## Minimum direct gaps calculated for crystals of space group I-4

In this example, 13 crystals of space group I-4 are compared. Their minimum direct gaps were calculated with AM05, using VASP 6.6.1. Unlike the other values, the mean atomic mass is not a calculated result. It is taken from the formula.

```
crystal    minimum direct gap (eV)  mean atomic mass (u)
BPO4                          7.55                 17.63
BeSO4                         7.24                 17.51
SiGeO4                        4.68                 27.45
SnSiO4                        3.57                 35.13
K2BaGeO4                      3.09                 44.02
LuYV2O8                       2.55                 41.15
YScV2O8                       2.46                 30.31
YV2GaO8                       1.83                 32.38
SiGeSn2O8                     1.61                 38.84
ScPS4                         1.57                 34.03
AlGaAg2S4                     1.47                 55.09
Ga2CdTe4                      1.14                108.89
InCuGeSe4                     0.71                 80.98
```

Of all crystals in the table, BPO4 has the largest minimum direct gap, 7.55 eV, while InCuGeSe4 has the smallest minimum direct gap, 0.71 eV. It can be seen that minimum direct gap and mean atomic mass mostly run in opposite directions: the crystals with a larger minimum direct gap usually have a lower mean atomic mass. Not all crystals follow the trend, as K2BaGeO4 and ScPS4 show. The minimum direct gap is larger for K2BaGeO4 (3.09 eV versus 1.57 eV), but the mean atomic mass of K2BaGeO4, 44.02 u, is higher than that of ScPS4, 34.03 u. The table can be split into the 9 crystals that contain oxygen and the rest. The mean minimum direct gap is 3.84 eV for the first group and 1.22 eV for the second.